For 12 crystals of space group C2/m, the formation energy and mean nearest-neighbour distance given below were computed with SevenNet 0.13.0 at the SevenNet-l3i5 level.

| crystal | formation energy (eV/atom) | mean nearest-neighbour distance (Å) |
|---|---|---|
| Sr2TiSnO6 | -2.6787 | 2.1028 |
| HfNb3O8 | -2.6412 | 2.0646 |
| ZrTi6N7 | -1.7394 | 2.1080 |
| Ti4NbN5 | -1.6153 | 2.1207 |
| Mg2Cu3O5 | -1.3426 | 1.9897 |
| NaLi2Rh3O6 | -1.1691 | 2.1163 |
| TaNb2N3 | -0.9336 | 2.1639 |
| LuYNi4Si4 | -0.8600 | 2.4358 |
| VWSi4 | -0.3955 | 2.5785 |
| SiGe | -0.0041 | 2.4013 |
| NiCu6 | 0.0011 | 2.5125 |
| Au2PdPt12 | 0.0032 | 2.8048 |

A higher formation energy is, for the most part, accompanied by a larger mean nearest-neighbour distance. One departure from the trend concerns Mg2Cu3O5 and Sr2TiSnO6: the formation energy of Mg2Cu3O5 is higher (-1.3426 eV/atom versus -2.6787 eV/atom), yet its mean nearest-neighbour distance (1.9897 Å) is smaller than that of Sr2TiSnO6 (2.1028 Å).

Separating the 4 crystals that contain oxygen from the rest gives mean formation energy values of -1.9579 eV/atom and -0.6929 eV/atom, respectively. The formation energy ranges from -2.6787 eV/atom for Sr2TiSnO6 to 0.0032 eV/atom for Au2PdPt12.